A comparison of distance to the site's neighbours, substitution energy, maximum gap near the Fermi level and change in volume per atom across point defects in crystals that contain gallium

Using PBE in VASP, I worked out the distance to the site's neighbours, substitution energy, maximum gap near the Fermi level and change in volume per atom for 8 point defects in crystals that contain gallium, and these calculated values make up the table below.

```
crystal     crystal structure                      defect  mean distance to neighbours (Å)  substitution energy (eV)  max. gap near the Fermi level (eV)  change in volume (%)
BaLaGaO4           P2_12_12_1  Al-doped, cell of 28 atoms                             1.79                     -2.82                               4.019                  -0.8
Ga3InP4                   R3m   S-doped, cell of 32 atoms                             2.50                      0.40                               0.537                   1.1
Sc3GaN4                  Pmm2  Cd-doped, cell of 32 atoms                             2.34                      1.97                               1.266                   1.9
Sc2GaInO6                  R3  Sn-doped, cell of 40 atoms                             2.13                      2.01                               2.795                   2.4
Al2GaN3                    Cm  Si-doped, cell of 24 atoms                             1.80                      2.78                               2.803                   0.7
AlGaIn2O6                  R3  Mg-doped, cell of 40 atoms                             2.11                      2.80                               1.908                   1.4
GaN               zinc blende  As-doped, cell of 54 atoms                             2.26                      3.10                               0.863                   3.0
Al3GaIn2N6                 Cm  Ge-doped, cell of 36 atoms                             1.92                      3.51                               1.177                   1.1
```

The data suggest that the maximum gap near the Fermi level tends to decrease as the distance to the site's neighbours increases, even if not every crystal follows this. Sn-doped Sc2GaInO6 and Ge-doped Al3GaIn2N6 are a case where the tendency fails, since Sn-doped Sc2GaInO6 has the larger distance to the site's neighbours (2.13 Å compared with 1.92 Å) but a maximum gap near the Fermi level that is larger (2.795 eV compared with 1.177 eV). For the 3 crystals that contain aluminium, the average distance to the site's neighbours comes to 1.94 Å, against 2.20 Å for the remaining crystals.